Results for carbon interstitials: density of states near the Fermi level and maximum shift of a host atom

The table below lists the density of states near the Fermi level and maximum shift of a host atom of 16 carbon interstitials. I calculated all values with PBEsol in VASP.

| crystal | crystal structure | defect | DOS within 0.4 eV of the Fermi level (states/eV per atom) | max. shift of a host atom (Å) |
|---|---|---|---|---|
| Pd | P6_3/mmc | C interstitial, cell of 37 atoms | 1.6 | 0.061 |
| ScSn3 | P6_3/mmc | C interstitial, cell of 25 atoms | 0.6 | 0.099 |
| LuH2 | fluorite | C interstitial, cell of 25 atoms | 0.1 | 0.141 |
| VB2 | P6/mmm | C interstitial, cell of 25 atoms | 0.4 | 0.191 |
| Ta2NbC3 | P-3m1 | C interstitial, cell of 25 atoms | 0.3 | 0.261 |
| AlRe2B2 | Cmmm | C interstitial, cell of 26 atoms | 0.3 | 0.268 |
| HfSi2 | Cmcm | C interstitial, cell of 31 atoms | 0.3 | 0.268 |
| Nb3Ir | Pm-3n | C interstitial, cell of 33 atoms | 0.8 | 0.396 |
| TiNbCN | R3m | C interstitial, cell of 29 atoms | 0.4 | 0.399 |
| ZrHfAl4C5 | R3m | C interstitial, cell of 34 atoms | 0.1 | 0.577 |
| LaB6 | Pm-3m | C interstitial, cell of 29 atoms | 0.1 | 0.622 |
| TaN | WC type | C interstitial, −1% biaxial strain in the (0001) plane, cell of 37 atoms | 0.1 | 0.737 |
| RuO2 | P4_2/mnm | C interstitial, cell of 25 atoms | 0.6 | 1.275 |
| ZrHfTiN3 | P3m1 | C interstitial, cell of 25 atoms | 0.3 | 1.282 |
| TiN | rock salt | C interstitial, cell of 33 atoms | 0.4 | 1.285 |
| V2H | I4_1/amd | C interstitial, cell of 25 atoms | 0.6 | 1.831 |

The density of states near the Fermi level and the maximum shift of a host atom do not appear to be related in any clear way here. Among these crystals, the maximum shift of a host atom of the C interstitial in V2H is largest, at 1.831 Å, while that of the C interstitial in Pd is smallest, at 0.061 Å. Split into two groups, the table gives a mean maximum shift of a host atom of 0.989 Å for the 3 crystals that contain titanium and 0.517 Å for all others.